**Volume per atom and maximum atomic spin moment in crystals of space group Pnma**

For 11 crystals of space group Pnma, volume per atom and maximum atomic spin moment were calculated with PBE+U, using VASP. The table gives the results. No calculation went into the mean atomic mass. It is taken from the formula.

| crystal | volume per atom (Å³) | mean atomic mass (u) | max. spin moment of an atom (μB) |
|---|---|---|---|
| SrGdCuSe3 | 25.4 | 91 | 6.87 |
| Eu2YCo | 30.7 | 113 | 6.80 |
| EuNiSb | 22.4 | 111 | 6.71 |
| KMnAg2O3 | 15.9 | 51 | 4.08 |
| CoCuF5 | 13.2 | 31 | 3.17 |
| MgVCoO4 | 10.2 | 28 | 2.67 |
| Lu2CoO4 | 13.9 | 68 | 2.62 |
| NaNiPO4 | 12.3 | 25 | 1.79 |
| BaVTlO4 | 18.2 | 65 | 0.00 |
| MgVAgO4 | 12.5 | 35 | 0.00 |
| CoPbBO4 | 11.6 | 49 | 0.00 |

Maximum atomic spin moment and volume per atom tend to rise together. A larger maximum atomic spin moment usually comes with a larger volume per atom. Against the trend, MgVCoO4 has a larger maximum atomic spin moment than BaVTlO4, 2.67 μB against 0.00 μB, and a volume per atom that is smaller, 10.2 Å³ against 18.2 Å³. With maximum atomic spin moment values of 6.80 μB and 6.71 μB, Eu2YCo and EuNiSb are almost alike. In volume per atom they are not: 30.7 Å³ against 22.4 Å³.